Germanium-doped crystals: maximum gap near the Fermi level and distance to the site's neighbours

The table below lists the maximum gap near the Fermi level and distance to the site's neighbours of 16 germanium-doped crystals, as calculated with PBE in Quantum ESPRESSO.

| crystal | crystal structure | defect | max. gap near the Fermi level (eV) | mean distance to neighbours (Å) |
|---|---|---|---|---|
| RuSi | P2_13 | Ge-doped, cell of 32 atoms | 0.239 | 2.7558 |
| ScNiSb | half-Heusler | Ge-doped, cell of 24 atoms | 0.273 | 2.6000 |
| GaInN2 | Cm | Ge-doped, cell of 36 atoms | 0.278 | 1.9170 |
| AlB2SbP2 | P3m1 | Ge-doped, cell of 24 atoms | 0.295 | 2.1134 |
| BaCd2P2 | P-3m1 | Ge-doped, cell of 30 atoms | 0.420 | 2.7390 |
| AlAgO2 | R-3m | Ge-doped, cell of 28 atoms | 0.998 | 1.9373 |
| Na3BP2 | P2_1/c | Ge-doped, cell of 24 atoms | 1.347 | 1.9524 |
| AlN | P6_3/mmc | Ge-doped, cell of 32 atoms | 1.710 | 2.0730 |
| TiO2 | P4_2/mnm | Ge-doped, cell of 24 atoms | 1.770 | 1.9344 |
| HfSi2SnO8 | I-4m2 | Ge-doped, cell of 48 atoms | 2.146 | 2.1945 |
| ScBO3 | R-3c | Ge-doped, cell of 40 atoms | 2.422 | 1.8139 |
| Al2GaN3 | P6_3mc | Ge-doped, cell of 48 atoms | 2.563 | 1.9757 |
| Y2Si3N4O3 | P-42_1m | Ge-doped, cell of 48 atoms | 2.841 | 1.8463 |
| CsAlH4 | Pnma | Ge-doped, cell of 24 atoms | 3.104 | 1.6587 |
| CsBe2BO3F2 | R32 | Ge-doped, cell of 36 atoms | 3.392 | 1.7816 |
| NbPO5 | P4/nmm | Ge-doped, cell of 28 atoms | 3.472 | 1.7436 |

The distance to the site's neighbours ranges from 1.6587 Å for Ge-doped CsAlH4 to 2.7558 Å for Ge-doped RuSi. A tendency can be seen in the table: a larger maximum gap near the Fermi level mostly comes with a smaller distance to the site's neighbours. Not every pair follows this pattern. For Ge-doped HfSi2SnO8 the maximum gap near the Fermi level is 2.146 eV and for Ge-doped GaInN2 it is 0.278 eV, so Ge-doped HfSi2SnO8 has the larger maximum gap near the Fermi level, yet the distance to the site's neighbours of Ge-doped HfSi2SnO8, 2.1945 Å, is larger than the 1.9170 Å of Ge-doped GaInN2. Averaged over the 7 crystals that contain oxygen, the distance to the site's neighbours is 1.8931 Å. For the remaining crystals the mean is 2.1983 Å. Although the maximum gap near the Fermi level is almost equal for Ge-doped ScNiSb (0.273 eV) and Ge-doped GaInN2 (0.278 eV), the distance to the site's neighbours differs markedly, at 2.6000 Å against 1.9170 Å.